**Crystals with the zinc-blende structure and their formation energy, density, isotopically pure lattice thermal conductivity at 300 K and lattice parameter a**

For 6 crystals with the zinc-blende structure we compute the formation energy, density, isotopically pure lattice thermal conductivity at 300 K and lattice parameter a with PET-OMAD-S+D3(BJ), using UPET, and collect the results in the table below.

| crystal | formation energy (eV/atom) | density (g/cm³) | lattice thermal conductivity at 300 K, single isotopes (W/(m K)) | a (Å) |
|---|---|---|---|---|
| BP | −0.459 | 3.1 | 529.9 | 4.49 |
| SiC | −0.315 | 3.3 | 632.9 | 4.33 |
| AlAs | −0.358 | 3.8 | 66.6 | 5.63 |
| AlSb | −0.030 | 4.4 | 45.5 | 6.09 |
| GaAs | −0.267 | 5.5 | 35.3 | 5.60 |
| CdTe | −0.272 | 6.0 | 6.2 | 6.41 |

As a rule, though not without exception, the crystals with the higher formation energy also show the higher density. AlSb and CdTe depart from the trend. With a formation energy of −0.030 eV/atom, AlSb exceeds CdTe (−0.272 eV/atom), yet the density of AlSb, 4.4 g/cm³, is lower than that of CdTe, 6.0 g/cm³. Among these crystals, AlSb has the highest formation energy, −0.030 eV/atom, and BP the lowest, −0.459 eV/atom.